**Calculated volume per atom and density of crystals that contain zirconium**

None of the numbers below were measured. The volume per atom and density of these 16 crystals that contain zirconium were calculated with PBE in the unnamed plane-wave code. The mean atomic mass is not a calculated result. It follows directly from each crystal's formula.

```
crystal	structure	mean atomic mass (u)	volume per atom (Å³)	density (g/cm³)
ZrH4	Pm-3m	19.1	6.38	5.0
ZrTi2B3	P-3m1	36.6	12.66	4.8
ZrNb2N3	Cmmm	53.2	12.78	6.9
Zr3TiB4	Pm	45.6	12.89	5.9
ZrC3	P6/mmm	31.8	15.37	3.4
Zr2Si3	P-6m2	53.3	18.39	4.8
Zr3CdC	Pm-3m	79.6	19.09	6.9
ZrTa2C2	P4/mmm	95.4	19.34	8.2
Zr5C2	P6/mmm	68.6	20.03	5.7
Zr4Si3	C2/m	64.2	20.63	5.2
Zr3Cl	Cu3Au type	77.3	21.60	5.9
BaZrO2	R-3m	65.1	22.57	4.8
Sc3Zr	P6_3/mmc	56.5	24.12	3.9
LaZr	P4/mmm	115.1	28.55	6.7
Zr4Ag	P6/mmm	94.6	30.88	5.1
ZrSnTe3	cubic perovskite	118.5	35.16	5.6
```

Crystals with a larger volume per atom tend to have a higher mean atomic mass as well, though not in every case. Sc3Zr and Zr3CdC go against this trend. Sc3Zr has the larger volume per atom (24.12 Å³ against 19.09 Å³), yet its mean atomic mass is lower, at 56.5 u against 79.6 u. No crystal in the table exceeds the volume per atom of ZrSnTe3, at 35.16 Å³, and none falls below that of ZrH4, at 6.38 Å³.